Crystals that contain aluminium, mean nearest-neighbour distance and lattice thermal conductivity at 300 K

Here are 7 crystals that contain aluminium. Their mean nearest-neighbour distance and lattice thermal conductivity at 300 K were calculated with PBEsol in VASP 6.6.1.

```json
[
  {"crystal": "AlGaAg2O4 (P-3m1)", "mean nearest-neighbour distance (Å)": 1.9901, "lattice thermal conductivity at 300 K (W/(m K))": 27.11},
  {"crystal": "AlIn3Sb4 (P3m1)", "mean nearest-neighbour distance (Å)": 2.7624, "lattice thermal conductivity at 300 K (W/(m K))": 8.54},
  {"crystal": "Cs2Al2Sb2O7 (P-3m1)", "mean nearest-neighbour distance (Å)": 1.9996, "lattice thermal conductivity at 300 K (W/(m K))": 1.78},
  {"crystal": "AlGaIn2N4 (I-4)", "mean nearest-neighbour distance (Å)": 1.9709, "lattice thermal conductivity at 300 K (W/(m K))": 52.67},
  {"crystal": "AlInAsP (R3m)", "mean nearest-neighbour distance (Å)": 2.4719, "lattice thermal conductivity at 300 K (W/(m K))": 32.00},
  {"crystal": "Al2InP3 (P3m1)", "mean nearest-neighbour distance (Å)": 2.3898, "lattice thermal conductivity at 300 K (W/(m K))": 30.83},
  {"crystal": "AlGa4P5 (R3m)", "mean nearest-neighbour distance (Å)": 2.3553, "lattice thermal conductivity at 300 K (W/(m K))": 52.87}
]
```

At 52.87 W/(m K), the lattice thermal conductivity at 300 K of AlGa4P5 is the highest here. The lattice thermal conductivity at 300 K of Cs2Al2Sb2O7, 1.78 W/(m K), is the lowest. Sorting by the lattice thermal conductivity at 300 K does not sort the mean nearest-neighbour distance in any clear way. Averaged over the 3 crystals that contain gallium, the lattice thermal conductivity at 300 K is 44.22 W/(m K), against 18.29 W/(m K) for the rest.